Each row gives the calculated maximum gap near the Fermi level and distance to the site's neighbours of one of 9 point defects in crystals that contain silicon (PBEsol, VASP).

| crystal | crystal structure | defect | max. gap near the Fermi level (eV) | mean distance to neighbours (Å) |
|---|---|---|---|---|
| Si4Sn | C2/m | Sb-doped, cell of 30 atoms | 0.24 | 2.6054 |
| Si7Ge | Pmm2 | P-doped, cell of 32 atoms | 0.35 | 2.3323 |
| Si5Ge | I-4m2 | Sb-doped, cell of 30 atoms | 0.44 | 2.5976 |
| SnSiO4 | P-42_1m | Bi-doped, cell of 24 atoms | 0.93 | 2.1647 |
| ZnSiAs2 | I-42d | Cd-doped, cell of 32 atoms | 1.00 | 2.5711 |
| ZrSiC2 | R3m | As-doped, cell of 28 atoms | 1.20 | 2.4609 |
| In2Si2O7 | C2/m | 14.3% N | 1.29 | 1.6774 |
| SiGeN2O | P2_1 | 8.33% S | 1.88 | 2.2944 |
| Si2N2O | Cmc2_1 | Ge-doped, cell of 30 atoms | 4.62 | 1.8035 |

The distance to the site's neighbours mostly falls as the maximum gap near the Fermi level rises: a larger maximum gap near the Fermi level tends to come with a smaller distance to the site's neighbours. The trend fails for Cd-doped ZnSiAs2 against P-doped Si7Ge. With the larger maximum gap near the Fermi level (1.00 eV against 0.35 eV), Cd-doped ZnSiAs2 has the larger distance to the site's neighbours (2.5711 Å against 2.3323 Å). Mean maximum gap near the Fermi level: 2.18 eV for the 4 crystals that contain oxygen, 0.65 eV for the rest.